I calculated the volume per atom and density of 14 crystals of space group Cm that contain germanium with SevenNet-l3i5, using SevenNet, and put the results in the table below. The mean atomic mass isn't a calculated result. It follows directly from the formula.

```
crystal       volume per atom (Å³)  density (g/cm³)  mean atomic mass (u)
Si5Ge3                       21.60             3.44                 44.79
NbMoSi2Ge2                   14.93             7.23                 65.05
Y2SiGeO7                     13.98             4.22                 35.50
Si3GeC2                      13.64             3.67                 30.15
La2SiGeO7                    15.59             4.75                 44.59
SiGe3Sn2                     26.53             5.04                 80.57
Mg4GeSnSe4O4                 21.72             3.65                 47.75
BaAg2GeSe3S                  27.02             5.34                 86.83
Si5Ge2SnC4                   14.57             4.30                 37.70
Si2GePb5                     34.97             6.91                145.60
Ge5Te3SeS                    26.15             5.44                 85.70
ZrHfGe2O8                    13.07             5.75                 45.25
Na4SiGeSO5                   15.76             2.68                 25.39
W2MoSi3Ge3                   14.57             9.70                 85.09
```

- In general, the mean atomic mass and the volume per atom go up together here. Where the mean atomic mass is higher, the volume per atom tends to be larger too.
- I'd point to ZrHfGe2O8 and Na4SiGeSO5 as one exception. The mean atomic mass is 45.25 u for ZrHfGe2O8 and 25.39 u for Na4SiGeSO5, while the volume per atom is 13.07 Å³ for ZrHfGe2O8 and 15.76 Å³ for Na4SiGeSO5, so the volume per atom of ZrHfGe2O8 is smaller despite its higher mean atomic mass.
- With a mean atomic mass of 85.70 u for Ge5Te3SeS and 85.09 u for W2MoSi3Ge3, the two are close, yet the volume per atom comes out at 26.15 Å³ and 14.57 Å³.

I should add that a calculation like this does not show whether all of these crystals can be made, and some exist only on paper.